Calculated mean nearest-neighbour distance and minimum direct gap of films with (110) faces

Each row gives the calculated mean nearest-neighbour distance and minimum direct gap for one of 19 films with (110) faces. The calculations used PBEsol, run in the unnamed plane-wave code.

```
crystal        crystal structure                    film  mean nearest-neighbour distance (Å)  minimum direct gap (eV)
K2NaAlF6(110)              Fm-3m                   5.7 Å                                 2.01                      5.5
Cs3AlF6(110)               Fm-3m                   6.5 Å                                 2.13                      5.0
SrGeF6(110)                Fm-3m                   8.9 Å                                 1.88                      4.6
Mg3ZnO4(110)              P4/mmm                  10.6 Å                                 2.10                      2.9
TiO2(110)                      –  12 Å, O at the surface                                 1.86                      2.3
GaAlN2(110)               P4/mmm                   4.1 Å                                 2.03                      2.0
AlP(110)             zinc blende                  15.5 Å                                 2.35                      1.6
ZnO(110)                P4_2/mnm                   5.9 Å                                 1.87                      1.6
CdS(110)             zinc blende                  14.4 Å                                 2.49                      1.4
MgO(110)               rock salt                   4.5 Å                                 2.06                      1.3
HgZnTe2(110)               I-42d                   6.7 Å                                 2.63                      1.2
PbSe(110)                      –  9 Å, Pb at the surface                                 2.85                      1.1
AgCl(110)              rock salt                  21.2 Å                                 2.68                      0.9
In2PN(110)                Pmc2_1                  10.0 Å                                 2.21                      0.7
GeSe2(110)                  Pa-3                   9.6 Å                                 2.44                      0.7
GaCuSe2(110)               I-42d                  17.7 Å                                 2.37                      0.7
Pb5Te4Se(110)             I4/mmm                   9.6 Å                                 3.09                      0.7
AlGa2Sb3(110)             C222_1                   5.8 Å                                 2.62                      0.6
In2SbAs(110)               I-42d                  11.2 Å                                 2.67                      0.6
```

Of all entries, Pb5Te4Se(110) has the largest mean nearest-neighbour distance, at 3.09 Å. TiO2(110) has the smallest, at 1.86 Å. A larger mean nearest-neighbour distance generally goes with a smaller minimum direct gap.

An exception is Cs3AlF6(110). With a larger mean nearest-neighbour distance than ZnO(110) (2.13 Å and 1.87 Å), it has the larger minimum direct gap (5.0 eV and 1.6 eV). The same holds for HgZnTe2(110) relative to In2PN(110). At 2.63 Å, its mean nearest-neighbour distance is larger than the 2.21 Å of In2PN(110), yet its minimum direct gap, 1.2 eV, is larger than the 0.7 eV of In2PN(110). With almost equal mean nearest-neighbour distances, 1.88 Å for SrGeF6(110) and 1.87 Å for ZnO(110), the two crystals still differ markedly in minimum direct gap: 4.6 eV against 1.6 eV.